This table holds calculated surface energy and mean nearest-neighbour distance for 7 films with (0001) faces that contain silver. The calculations used PBE and were run in VASP 6.6.1.

| crystal | crystal structure | film | surface energy (J/m²) | mean nearest-neighbour distance (Å) |
|---|---|---|---|---|
| AlAg(0001) | R-3m | 9.0 Å | 0.8 | 2.79 |
| Ag3As(0001) | P6_3/mmc | 9.6 Å | 0.6 | 2.89 |
| Ag2Au(0001) | CdI2 type | 7.2 Å | 0.9 | 2.93 |
| Ag3Au(0001) | P6_3/mmc | 9.6 Å | 0.7 | 2.92 |
| LiAg2(0001) | P-3m1 | 13.6 Å | 0.6 | 2.75 |
| Li2AgP(0001) | P6_3/mmc | 11.5 Å | 0.4 | 2.52 |
| Ag(0001) | R-3m | 4.9 Å | 0.7 | 2.91 |

- The mean nearest-neighbour distance is largest for Ag2Au(0001) (2.93 Å) and smallest for Li2AgP(0001) (2.52 Å).
- Where the mean nearest-neighbour distance is larger, the surface energy is mostly higher too.
- Against this trend, Ag3Au(0001) has a surface energy of 0.7 J/m², which is lower than the 0.8 J/m² of AlAg(0001), although its mean nearest-neighbour distance of 2.92 Å is larger than the 2.79 Å of AlAg(0001).
- A pair with almost equal mean nearest-neighbour distance is Ag2Au(0001) and Ag3Au(0001), at 2.93 Å and 2.92 Å. Their surface energy differs clearly, at 0.9 J/m² and 0.7 J/m².